Calculated minimum direct gap, ionisation energy and electron affinity in films that contain tellurium

Calculated minimum direct gap, ionisation energy and electron affinity are given here for 9 films that contain tellurium. The method is PBE+D3(BJ), and the program is GPAW. Before these calculations, all structures were relaxed with PBEsol.

```json
[
  {"crystal": "MgZnTe2(11-20)", "crystal structure": "P3m1", "film": "8.8 Å", "minimum direct gap (eV)": 2.301, "ionisation energy (eV)": 5.6, "electron affinity (eV)": 3.29},
  {"crystal": "LiInTe2(11-20)", "crystal structure": "P3m1", "film": "9.0 Å", "minimum direct gap (eV)": 1.135, "ionisation energy (eV)": 5.5, "electron affinity (eV)": 4.39},
  {"crystal": "MgZn2Te3(11-20)", "crystal structure": "P3m1", "film": "8.7 Å", "minimum direct gap (eV)": 2.066, "ionisation energy (eV)": 5.4, "electron affinity (eV)": 3.33},
  {"crystal": "MgZnHgTe3(11-20)", "crystal structure": "P3m1", "film": "9.0 Å", "minimum direct gap (eV)": 1.526, "ionisation energy (eV)": 5.3, "electron affinity (eV)": 3.79},
  {"crystal": "ZnTe(10-10)", "crystal structure": "–", "film": "7 Å, Te at the surface", "minimum direct gap (eV)": 1.831, "ionisation energy (eV)": 5.2, "electron affinity (eV)": 3.32},
  {"crystal": "HgTe(10-10)", "crystal structure": "P3_121", "film": "6.5 Å", "minimum direct gap (eV)": 0.704, "ionisation energy (eV)": 4.8, "electron affinity (eV)": 4.28},
  {"crystal": "Sb4Te5Se(010)", "crystal structure": "Cm", "film": "4.2 Å", "minimum direct gap (eV)": 1.283, "ionisation energy (eV)": 4.5, "electron affinity (eV)": 3.27},
  {"crystal": "NaSbTe2(11-20)", "crystal structure": "R-3m", "film": "10.9 Å", "minimum direct gap (eV)": 0.553, "ionisation energy (eV)": 4.5, "electron affinity (eV)": 3.95},
  {"crystal": "Al2TeC(11-20)", "crystal structure": "R3m", "film": "12.7 Å", "minimum direct gap (eV)": 0.544, "ionisation energy (eV)": 4.5, "electron affinity (eV)": 4.02}
]
```

Of the crystals in the table, MgZnTe2(11-20) has the largest minimum direct gap, at 2.301 eV. The smallest minimum direct gap belongs to Al2TeC(11-20), at 0.544 eV. The table shows a tendency. As the minimum direct gap grows, the ionisation energy mostly grows as well.

The tendency fails for ZnTe(10-10) and LiInTe2(11-20). The minimum direct gap is 1.831 eV for ZnTe(10-10) and 1.135 eV for LiInTe2(11-20). The ionisation energy is 5.2 eV for ZnTe(10-10) and 5.5 eV for LiInTe2(11-20), so that of ZnTe(10-10) is lower. Averaged over the 4 crystals that contain zinc, the minimum direct gap is 1.931 eV. Averaged over the others, it is 0.844 eV.